# Crystals of two elements: band gap, bulk modulus and density

Below you'll find band gap, bulk modulus and density for 8 crystals of two elements. These are calculated values. I used VASP with r2SCAN+D4.

| crystal | band gap (eV) | bulk modulus (GPa) | density (g/cm³) |
|---|---|---|---|
| Al2Au (antifluorite) | 0.00 | 122.7 | 7.77 |
| Bi2Te3 (R-3m) | 0.74 | 27.7 | 7.54 |
| CaTl (CsCl type) | 0.00 | 37.5 | 7.12 |
| Se3S (Im-3m) | 0.00 | 83.9 | 5.39 |
| ZnSe (zinc blende) | 1.93 | 67.0 | 5.34 |
| BN (zinc blende) | 4.98 | 396.6 | 3.51 |
| BeS (zinc blende) | 3.58 | 100.3 | 2.38 |
| MgCl2 (P-4m2) | 5.75 | 15.2 | 2.01 |

Of all these crystals, BN has the highest bulk modulus and MgCl2 the lowest. The values are 396.6 GPa and 15.2 GPa. Sorting by bulk modulus doesn't put the band gaps in any clear order.